This table contains calculated values of the surface energy, density of states near the Fermi level, mean nearest-neighbour distance and work function for 13 films with (0001) faces. The calculations were made with PBE in VASP 6.6.1.

| crystal | crystal structure | film | surface energy (J/m²) | DOS within 0.2 eV of the Fermi level (states/eV per atom) | mean nearest-neighbour distance (Å) | work function (eV) |
|---|---|---|---|---|---|---|
| Lu(0001) | hcp | 5.5 Å | 1.1 | 2.782 | 3.2959 | 3.24 |
| Eu2O3(0001) | P-3m1 | 6.0 Å | 0.6 | 1.524 | 2.3450 | 5.29 |
| NiIr2(0001) | CdI2 type | 19.2 Å | 2.0 | 1.398 | 2.5840 | 5.52 |
| Fe3Re(0001) | P6_3/mmc | 4.0 Å | 2.7 | 1.296 | 2.3930 | 5.06 |
| Mn3Ge(0001) | P6_3/mmc | 4.2 Å | 1.9 | 1.203 | 2.4779 | 4.59 |
| Mn3Sn(0001) | P6_3/mmc | 4.3 Å | 1.4 | 1.098 | 2.6577 | 4.25 |
| VAlBi(0001) | P3_112 | 7.2 Å | 0.7 | 0.838 | 2.7243 | 4.06 |
| Co(0001) | hcp | 8.0 Å | 2.1 | 0.794 | 2.4182 | 4.93 |
| CrW4(0001) | R-3m | 13.5 Å | 3.7 | 0.710 | 2.6174 | 4.17 |
| Pb(0001) | hcp | 17.9 Å | 0.2 | 0.532 | 3.4700 | 3.75 |
| Ag3As(0001) | P6_3/mmc | 9.6 Å | 0.6 | 0.477 | 2.8897 | 4.49 |
| Mg3Cd(0001) | P6_3/mmc | 12.7 Å | 0.6 | 0.421 | 3.1283 | 3.84 |
| Li5Sn2(0001) | R-3m | 19.8 Å | 0.7 | 0.365 | 2.8276 | 3.54 |

Pb(0001) has the largest mean nearest-neighbour distance of the table, 3.4700 Å, and Eu2O3(0001) the smallest, 2.3450 Å. Where the work function is larger, the mean nearest-neighbour distance is usually smaller. NiIr2(0001) does not follow this tendency. Compared with Fe3Re(0001), it has the larger work function (5.52 eV against 5.06 eV), but the larger mean nearest-neighbour distance (2.5840 Å against 2.3930 Å).